### A table of mean nearest-neighbour distance and interlayer binding energy for sheets that contain antimony

Below are the mean nearest-neighbour distance and interlayer binding energy of 8 sheets that contain antimony. Each value comes from a PBE+D3(BJ) calculation carried out in GPAW 26.7.0.

| crystal | form | mean nearest-neighbour distance (Å) | binding energy of the two layers (J/m²) |
|---|---|---|---|
| ScGeSbSe4 | parallel, Se over Se | 2.671 | 0.261 |
| ScSbTeSe2 | parallel, Te over Se | 2.799 | 0.267 |
| InSbTeSe2 | parallel, Te over Se | 2.843 | 0.250 |
| BiSbSe3 | parallel, Se over Sb | 2.857 | 0.344 |
| ScSbTe2Se | parallel, Te over Te | 2.875 | 0.279 |
| BiSbTeSe2 | turned 180°, Se over Te | 2.898 | 0.390 |
| BiSbTe2S | turned 180°, Te over S | 2.958 | 0.409 |
| BiSbTe3 | parallel, Te over Sb | 3.048 | 0.385 |

At 0.409 J/m², the interlayer binding energy of BiSbTe2S is the highest in the table. At the other end stands InSbTeSe2, whose interlayer binding energy of 0.250 J/m² is the lowest. The mean nearest-neighbour distance and the interlayer binding energy largely go together: a larger mean nearest-neighbour distance usually comes with a higher interlayer binding energy. One exception is InSbTeSe2, which has a larger mean nearest-neighbour distance than ScGeSbSe4 (2.843 Å against 2.671 Å) but a lower interlayer binding energy (0.250 J/m² against 0.261 J/m²). The mean interlayer binding energy is 0.382 J/m² for the 4 crystals that contain bismuth and 0.264 J/m² for those that do not.